Density, formation energy and mean nearest-neighbour distance of crystals that contain mercury, calculated values

For 11 crystals that contain mercury, the density, formation energy and mean nearest-neighbour distance were computed with PBEsol in GPAW 26.7.0. The table shows them. The mean atomic mass column comes from the formula, not from the calculations.

| crystal | structure | density (g/cm³) | formation energy (eV/atom) | mean atomic mass (u) | mean nearest-neighbour distance (Å) |
|---|---|---|---|---|---|
| ZnHg3 | Cu3Au type | 13.29 | 0.088 | 166.79 | 3.0892 |
| HgTe | NiAs type | 9.90 | -0.023 | 164.09 | 3.0223 |
| SrHgBr3 | R3c | 5.08 | -1.423 | 105.58 | 2.9992 |
| MnHgTe2 | Pmmm | 8.40 | 0.048 | 127.68 | 2.9290 |
| Hg8Te7Se | Pmm2 | 7.92 | -0.175 | 161.06 | 2.7792 |
| Hg6Te3Se2S | P3m1 | 7.89 | -0.177 | 148.03 | 2.6731 |
| Zn3CdHgTe5 | Cm | 6.32 | -0.344 | 114.71 | 2.6600 |
| MgHgAsBr | R3m | 5.26 | -0.436 | 94.93 | 2.5667 |
| CdHg2S3 | Cm | 6.68 | -0.360 | 101.63 | 2.5342 |
| ZnHgAsBr | R3m | 6.03 | -0.213 | 105.20 | 2.5027 |
| Hg4SiS6 | Cc | 6.64 | -0.350 | 92.98 | 2.3456 |

Crystals with a higher formation energy mostly have a higher density as well, though not without exceptions. Not every pair follows the tendency. ZnHgAsBr has a higher formation energy than CdHg2S3 (-0.213 eV/atom against -0.360 eV/atom), yet its density of 6.03 g/cm³ is lower than the 6.68 g/cm³ of CdHg2S3. Of the crystals in the table, ZnHg3 has the highest density, 13.29 g/cm³, and SrHgBr3 the lowest density, 5.08 g/cm³.